### Surface energy, mean nearest-neighbour distance and density of states near the Fermi level for films that contain bismuth

Listed below are 6 films that contain bismuth with their surface energy, mean nearest-neighbour distance and density of states near the Fermi level. All values were calculated with WC, using SIESTA.

```
crystal          crystal structure    film  surface energy (J/m²)  mean nearest-neighbour distance (Å)  DOS within 0.2 eV of the Fermi level (states/eV per atom)
InBi(110)              zinc blende   7.3 Å                    0.4                                2.930                                                       0.12
GaBi(110)              zinc blende   6.8 Å                    0.4                                2.760                                                       0.15
CuBi(11-20)              NiAs type   4.4 Å                    0.7                                2.587                                                       0.26
Cd2Ag3BiO6(010)               C2/m  10.1 Å                    0.6                                2.102                                                       0.27
LuScBiSb(11-20)                R3m   8.6 Å                    1.1                                2.907                                                       0.33
MnBi(10-10)              NiAs type  11.2 Å                    0.9                                2.800                                                       0.48
```

The surface energy and the density of states near the Fermi level broadly rise together in this table. Not every pair follows the tendency. CuBi(11-20) has a higher surface energy than Cd2Ag3BiO6(010) (0.7 J/m² and 0.6 J/m²), but its density of states near the Fermi level is lower (0.26 states/eV per atom and 0.27 states/eV per atom).